Films that contain molybdenum: computed density of states near the Fermi level and work function

Below you will find density of states near the Fermi level and work function of 15 films that contain molybdenum. The numbers come from PBE calculations run in GPAW. All structures used here come from an earlier relaxation with PBEsol.

<table>
<tr><th>crystal</th><th>crystal structure</th><th>film</th><th>DOS within 0.2 eV of the Fermi level (states/eV per atom)</th><th>work function (eV)</th></tr>
<tr><td>Ti3Mo3P2N4(10-10)</td><td>–</td><td>7 Å, P at the surface</td><td>0.644</td><td>4.97</td></tr>
<tr><td>CoW3Mo(100)</td><td>–</td><td>13 Å, Co at the surface</td><td>0.781</td><td>4.84</td></tr>
<tr><td>MoP2(010)</td><td>Cmc2_1</td><td>11.1 Å</td><td>0.254</td><td>4.82</td></tr>
<tr><td>WMo2Si6(001)</td><td>–</td><td>10 Å, Mo at the surface</td><td>0.500</td><td>4.77</td></tr>
<tr><td>MoP(11-20)</td><td>WC type</td><td>9.6 Å</td><td>0.899</td><td>4.53</td></tr>
<tr><td>MoSi2(001)</td><td>I4/mmm</td><td>15.7 Å</td><td>0.246</td><td>4.46</td></tr>
<tr><td>TaWMo2Si8(010)</td><td>Cmm2</td><td>3.9 Å</td><td>1.108</td><td>4.42</td></tr>
<tr><td>HfMoAs2(010)</td><td>Imm2</td><td>7.1 Å</td><td>0.707</td><td>4.39</td></tr>
<tr><td>MoB2(10-10)</td><td>P6_3/mmc</td><td>10.1 Å</td><td>0.304</td><td>4.37</td></tr>
<tr><td>MoAs(110)</td><td>I4_1md</td><td>7.1 Å</td><td>0.957</td><td>4.37</td></tr>
<tr><td>NiMo(110)</td><td>P4/mmm</td><td>11.1 Å</td><td>1.025</td><td>4.28</td></tr>
<tr><td>TaMoC2(11-20)</td><td>P-6m2</td><td>8.9 Å</td><td>0.549</td><td>4.08</td></tr>
<tr><td>WMo(100)</td><td>Cmmm</td><td>11.0 Å</td><td>0.892</td><td>4.02</td></tr>
<tr><td>MoP4(010)</td><td>C2/c</td><td>11.1 Å</td><td>0.488</td><td>3.84</td></tr>
<tr><td>NbW3Mo(100)</td><td>–</td><td>13 Å, Nb at the surface</td><td>0.692</td><td>3.64</td></tr>
</table>

Knowing the work function of a crystal here tells you little about its density of states near the Fermi level. Look at CoW3Mo(100) and MoP2(010): with work function at 4.84 eV and 4.82 eV they are close, yet the density of states near the Fermi level is 0.781 states/eV per atom for one and 0.254 states/eV per atom for the other.